### Summary of maximum gap near the Fermi level and maximum atomic spin moment for point defects in crystals that contain aluminium

The following table gives maximum gap near the Fermi level and maximum atomic spin moment for 15 point defects in crystals that contain aluminium. These are calculated values, obtained with GPAW at the PBEsol level.

\begin{tabular}{lrrrr}
\hline
crystal & crystal structure & defect & max. gap near the Fermi level (eV) & max. spin moment of an atom (μB) \\
\hline
YScAl4N6 & Cm & Ge-doped, cell of 36 atoms & 1.079 & 0.144 \\
Al2B3N5 & Cm & Al vacancy (site 2 of 2), cell of 29 atoms & 3.075 & 0.175 \\
ScAlO3 & R3c & 12.5\% Pb & 2.052 & 0.238 \\
AlGaAg2S4 & I-4 & Ag-on-S antisite, cell of 32 atoms & 1.081 & 0.103 \\
HfTiAl4O10 & Amm2 & Al vacancy (site 1 of 2), cell of 47 atoms & 2.371 & 0.387 \\
ZnAlGaS4 & I-4 & Bi-doped, cell of 35 atoms & 1.722 & 0.199 \\
CsAlO2 & Fd-3m & Zn-doped, cell of 32 atoms & 4.098 & 0.084 \\
MgZnAl4S8 & F-43m & Ni-doped, cell of 28 atoms & 0.524 & 0.610 \\
Al3InO6 & R3 & In vacancy, cell of 39 atoms & 3.587 & 0.294 \\
Al2Se3 & Cc & Al vacancy (site 2 of 2), cell of 29 atoms & 0.770 & 0.155 \\
YAlO3 & R32 & H interstitial, cell of 41 atoms & 3.612 & 0.154 \\
Al2O3 & R-3 & Al vacancy (site 3 of 3), cell of 39 atoms & 5.417 & 0.306 \\
LiAlS2 & P3m1 & Al vacancy, cell of 35 atoms & 1.379 & 0.273 \\
Al2SiO5 & Pnma & Cd-doped, cell of 32 atoms & 4.223 & 0.124 \\
AlGaTeS2 & Imm2 & I-doped, cell of 30 atoms & 1.472 & 0.106 \\
\hline
\end{tabular}

The maximum atomic spin moment ranges from 0.084 μB for Zn-doped CsAlO2 to 0.610 μB for Ni-doped MgZnAl4S8. The maximum atomic spin moment shows no clear dependence on the maximum gap near the Fermi level in these results.